Using VASP, the minimum direct gap and mean nearest-neighbour distance of the 12 crystals that contain rubidium collected in this table were computed with SCAN.

\begin{tabular}{lrr}
\hline
crystal & minimum direct gap (eV) & mean nearest-neighbour distance (Å) \\
\hline
RbCl (rock salt) & 5.6 & 3.2891 \\
RbBiSe2 (R-3m) & 1.6 & 3.0901 \\
Cs3RbF4 (Im-3m) & 6.9 & 3.0896 \\
RbPbBr3 (Pnma) & 3.2 & 3.0723 \\
Rb2TeBr6 (Fm-3m) & 2.3 & 2.9610 \\
Rb2O (antifluorite) & 2.4 & 2.9162 \\
RbF (rock salt) & 6.5 & 2.8057 \\
Rb2TeCl6 (Fm-3m) & 2.9 & 2.7874 \\
Rb2ZrCl6 (Fm-3m) & 4.0 & 2.7161 \\
Rb2TiCl6 (Fm-3m) & 2.5 & 2.6062 \\
RbO (P6\_3/mmc) & 2.8 & 2.2156 \\
RbZn2BO3F2 (R32) & 4.4 & 1.7670 \\
\hline
\end{tabular}

- With 6.9 eV, Cs3RbF4 shows the largest minimum direct gap in the table, while the smallest minimum direct gap, 1.6 eV, belongs to RbBiSe2.
- No clear relation between the minimum direct gap and the mean nearest-neighbour distance is apparent in this table.
- Splitting the table into the 3 crystals that contain fluorine and the rest gives mean values of minimum direct gap of 5.9 eV and 3.0 eV, respectively.